The 8 crystals that contain indium in the table come with their minimum direct gap and effective electron mass. These are PBE results from Quantum ESPRESSO 7.5.

| crystal | minimum direct gap (eV) | electron mass (mₑ) |
|---|---|---|
| AlGaIn2P4 (P3m1) | 0.68 | 0.110 |
| Al3In2As3P2 (R3m) | 0.73 | 0.078 |
| Zn2In2O5 (P6_3/mmc) | 0.74 | 0.137 |
| GaIn2P3 (Cc) | 0.78 | 0.062 |
| Zn4GaInO7 (P6_3/mmc) | 0.97 | 0.169 |
| Sc3InN4 (R-3m) | 1.66 | 0.439 |
| CsInI2 (P-3m1) | 2.56 | 0.405 |
| Na2AlInSi4O12 (C2) | 4.35 | 0.453 |

In this table, effective electron mass and minimum direct gap tend to rise together. An example against the trend: AlGaIn2P4 has an effective electron mass of 0.110 mₑ, GaIn2P3 one of 0.062 mₑ. The minimum direct gap of AlGaIn2P4 is 0.68 eV, which is smaller than 0.78 eV for GaIn2P3. The 3 crystals that contain phosphorus have a mean effective electron mass of 0.083 mₑ. The others average 0.321 mₑ. The largest effective electron mass in the table belongs to Na2AlInSi4O12, at 0.453 mₑ. The smallest belongs to GaIn2P3, at 0.062 mₑ.